The table lists the density of states near the Fermi level and work function of 7 films with (11-20) faces, calculated with rSCAN in GPAW. All structures used here had been relaxed beforehand with PBEsol.

| crystal | crystal structure | film | DOS within 0.2 eV of the Fermi level (states/eV per atom) | work function (eV) |
|---|---|---|---|---|
| AlWN2(11-20) | P3m1 | 8.9 Å | 0.25 | 3.7 |
| TiNbC2(11-20) | R-3m | 4.6 Å | 0.47 | 4.0 |
| CdSnAs2(11-20) | R-3m | 8.0 Å | 0.44 | 4.8 |
| Co2NiSiGe(11-20) | P3m1 | 3.8 Å | 0.93 | 4.8 |
| TaB2(11-20) | P6/mmm | 9.3 Å | 0.27 | 4.8 |
| AlB2(11-20) | P6/mmm | 7.5 Å | 0.16 | 5.0 |
| Cu2SeBr(11-20) | R3m | 7.7 Å | 0.50 | 5.5 |

The largest work function was found for Cu2SeBr(11-20), at 5.5 eV. The smallest work function belonged to AlWN2(11-20), at 3.7 eV. The work function showed no clear dependence on density of states near the Fermi level across the table.